Calculated values of the maximum atomic spin moment and gap between filled and empty levels are reported for 10 point defects in crystals that contain oxygen. All calculations were performed with CP2K at the PBEsol level. The crystal structures had been relaxed beforehand with r2SCAN.

```json
[
  {"crystal": "PbTiO3", "crystal structure": "P4mm", "defect": "Mn-doped, cell of 40 atoms", "max. spin moment of an atom (μB)": 2.75, "gap between filled and empty levels (eV)": 1.27},
  {"crystal": "ScTaO4", "crystal structure": "P2/c", "defect": "25% Hf", "max. spin moment of an atom (μB)": 0.15, "gap between filled and empty levels (eV)": 0.00},
  {"crystal": "BPO4", "crystal structure": "I-4", "defect": "Si-doped, cell of 30 atoms", "max. spin moment of an atom (μB)": 0.21, "gap between filled and empty levels (eV)": 0.00},
  {"crystal": "Na2PHO4", "crystal structure": "P2_1", "defect": "Cl-doped, cell of 32 atoms", "max. spin moment of an atom (μB)": 0.65, "gap between filled and empty levels (eV)": 0.66},
  {"crystal": "TaNbAl2O8", "crystal structure": "Cm", "defect": "6.25% P", "max. spin moment of an atom (μB)": 0.72, "gap between filled and empty levels (eV)": 0.49},
  {"crystal": "InBiO3", "crystal structure": "R3c", "defect": "Ge-doped, cell of 40 atoms", "max. spin moment of an atom (μB)": 0.60, "gap between filled and empty levels (eV)": 0.76},
  {"crystal": "PbSb2O6", "crystal structure": "P-31m", "defect": "W-doped, cell of 54 atoms", "max. spin moment of an atom (μB)": 0.62, "gap between filled and empty levels (eV)": 0.00},
  {"crystal": "YAlO3", "crystal structure": "R32", "defect": "8.33% N", "max. spin moment of an atom (μB)": 0.79, "gap between filled and empty levels (eV)": 0.57},
  {"crystal": "LuYTa2O8", "crystal structure": "C2", "defect": "12.5% F", "max. spin moment of an atom (μB)": 0.71, "gap between filled and empty levels (eV)": 0.29},
  {"crystal": "Rb3NbO8", "crystal structure": "I-42m", "defect": "Rb vacancy (12-fold site), cell of 23 atoms", "max. spin moment of an atom (μB)": 0.13, "gap between filled and empty levels (eV)": 0.00}
]
```

A larger maximum atomic spin moment is generally accompanied by a larger gap between filled and empty levels, although the trend is not strict. An exception is provided by TaNbAl2O8 with 6.25% P and Ge-doped InBiO3: TaNbAl2O8 with 6.25% P has the larger maximum atomic spin moment (0.72 μB against 0.60 μB), yet its gap between filled and empty levels is smaller (0.49 eV against 0.76 eV).